For 9 crystals of space group P3m1 that contain sulfur, elastic constant C12, volume per atom and shear modulus were calculated with PET-MAD-S 1.6 in UPET 0.3.1, and the table gives the results.

\begin{tabular}{lrrr}
\hline
crystal & C12 (GPa) & volume per atom (Å³) & shear modulus (GPa) \\
\hline
ZnBeS2 & 57.00 & 17.006 & 45 \\
Zn6Se5S & 45.37 & 22.236 & 30 \\
Mg3Zn3Se2S4 & 46.91 & 22.231 & 24 \\
Zn2Hg2SeS3 & 47.26 & 23.551 & 20 \\
CdCuS2 & 54.33 & 20.989 & 18 \\
Mg4TeSe2S & 36.08 & 27.085 & 17 \\
Cd6Se5S & 39.95 & 28.218 & 16 \\
Hg6Se5S & 40.53 & 29.187 & 14 \\
Cd5Hg3SeS7 & 51.02 & 26.070 & 14 \\
\hline
\end{tabular}

Crystals with a higher shear modulus mostly have a smaller volume per atom. The tendency fails for Zn6Se5S and CdCuS2: shear modulus 30 GPa against 18 GPa, volume per atom 22.236 Å³ against 20.989 Å³. The crystal with the higher shear modulus, Zn6Se5S, has the larger volume per atom. The volume per atom rises at every step of Zn6Se5S 22.236 Å³, Cd6Se5S 28.218 Å³, Hg6Se5S 29.187 Å³, where a single element is replaced by the next one down its group. The volume per atom is largest for Hg6Se5S and smallest for ZnBeS2. Averaged over the 4 crystals that contain zinc, the volume per atom is 21.256 Å³, against 26.310 Å³ for the rest.

Not all of these crystals are necessarily possible to make, which these calculations cannot show, and some exist only on paper.